## Calculated mean nearest-neighbour distance, Debye temperature and elastic constant C12 of crystals with the rock-salt structure

This section reports calculated mean nearest-neighbour distance, Debye temperature and elastic constant C12 for 11 crystals with the rock-salt structure. All values were obtained with PBE as implemented in VASP 6.6.1.

```
crystal  mean nearest-neighbour distance (Å)  elastic Debye temperature (K)  C12 (GPa)
VN                                      2.06                         823.83      167.4
CoH                                     1.85                         680.15      139.5
YN                                      2.45                         612.33       81.6
LaN                                     2.65                         393.45       81.6
VB                                      2.14                         805.58       75.6
LaO                                     2.58                         379.44       65.4
HgS                                     2.79                         160.38       60.8
HfAs                                    2.71                         291.17       33.2
YBi                                     3.16                         206.12       17.0
LaSb                                    3.27                         220.25       14.9
TlCl                                    3.26                         112.67        9.0
```

In general, the Debye temperature is lower where the mean nearest-neighbour distance is larger, with some exceptions. The tendency does not hold for LaSb and HgS: with 3.27 Å the mean nearest-neighbour distance of LaSb is larger than the 2.79 Å of HgS, while the Debye temperature of LaSb, 220.25 K, is higher than that of HgS, 160.38 K. The highest Debye temperature in the table belongs to VN (823.83 K), the lowest to TlCl (112.67 K).